Here are 10 crystals of two elements with their formation energy, volume per atom and density. The values were calculated with r2SCAN-L, using VASP.

| crystal | structure | formation energy (eV/atom) | volume per atom (Å³) | density (g/cm³) |
|---|---|---|---|---|
| TiS2 | Fd-3m | -1.472 | 19.49 | 3.181 |
| MoP | NiAs type | -0.584 | 14.63 | 7.205 |
| CrP | NiAs type | -0.439 | 12.33 | 5.588 |
| AlCu3 | I4/mmm | -0.178 | 12.22 | 7.393 |
| V7Rh | Im-3m | -0.169 | 13.33 | 7.156 |
| Al5W | R32 | -0.166 | 15.01 | 5.878 |
| Al5Ni | C2/m | -0.160 | 14.39 | 3.724 |
| Ag3Sn | P6_3/mmc | 0.027 | 19.33 | 9.498 |
| Cu2Sn3 | P-3m1 | 0.157 | 21.60 | 7.430 |
| TaAg4 | I4/m | 0.416 | 17.47 | 11.641 |

The formation energy and the density mostly move together in this table, with a higher formation energy usually meaning a higher density. The tendency does not hold for Al5Ni and MoP. Although Al5Ni has a higher formation energy (-0.160 eV/atom against -0.584 eV/atom), its density (3.724 g/cm³) is lower than that of MoP (7.205 g/cm³). Another pair that does not fit is Al5W and AlCu3. Although Al5W has the higher formation energy, at -0.166 eV/atom versus -0.178 eV/atom, its density is lower: 5.878 g/cm³ against 7.393 g/cm³ for AlCu3. Of the crystals in the table, TaAg4 has the highest formation energy (0.416 eV/atom) and TiS2 the lowest formation energy (-1.472 eV/atom).